We calculated the band gaps of 7 crystals that contain oxygen with PBE in GPAW and list the results below. All structures were first relaxed with PBEsol and then used for these calculations. The mean atomic mass requires no calculation, since the formula alone fixes it. With PBE, calculated band gaps are usually smaller than the measured values.

```
crystal,structure,band gap (eV),mean atomic mass (u)
Hf2SnPb3O9,P4mm,2.374,83
WGe4SnO8,P2/m,0.000,52
AgNbO3,R3c,1.800,50
BaSrTiSnO6,P4mm,1.952,49
ZnIn2GeO6,I4/m,0.319,46
Ti3WO8,P2/m,0.000,38
ScGa3O6,Cm,2.836,35
```

Across the table, the band gap varies without evident dependence on the mean atomic mass.